We calculated the band gap and effective electron mass of 9 crystals of space group I-42d with PBE, using GPAW, and collected the results in this table. The crystal structures were relaxed with PBEsol before these calculations. The mean atomic mass column comes straight from the chemical formula, not from the calculations.

\begin{tabular}{lrrr}
\hline
crystal & band gap (eV) & electron mass (mₑ) & mean atomic mass (u) \\
\hline
BeSiN2 & 3.56 & 0.36 & 16.3 \\
ZnSiP2 & 1.28 & 0.35 & 38.9 \\
MgGeP2 & 1.43 & 0.36 & 39.7 \\
ScInN2 & 1.91 & 0.46 & 46.9 \\
ZnGeP2 & 1.18 & 0.36 & 50.0 \\
GeSn2N4 & 0.73 & 0.10 & 52.3 \\
ZnSiAs2 & 1.17 & 0.13 & 60.8 \\
CdGeP2 & 0.89 & 0.08 & 61.7 \\
RbInS2 & 1.96 & 0.33 & 66.1 \\
\hline
\end{tabular}

ScInN2 comes out on top for effective electron mass with 0.46 mₑ, while CdGeP2 sits at the bottom with 0.08 mₑ. The effective electron mass and the band gap mostly move together, so a larger effective electron mass usually means a larger band gap. Not every pair fits. The effective electron mass of ZnGeP2 is larger than that of RbInS2 (0.36 mₑ against 0.33 mₑ), and still the band gap of ZnGeP2 is smaller (1.18 eV against 1.96 eV).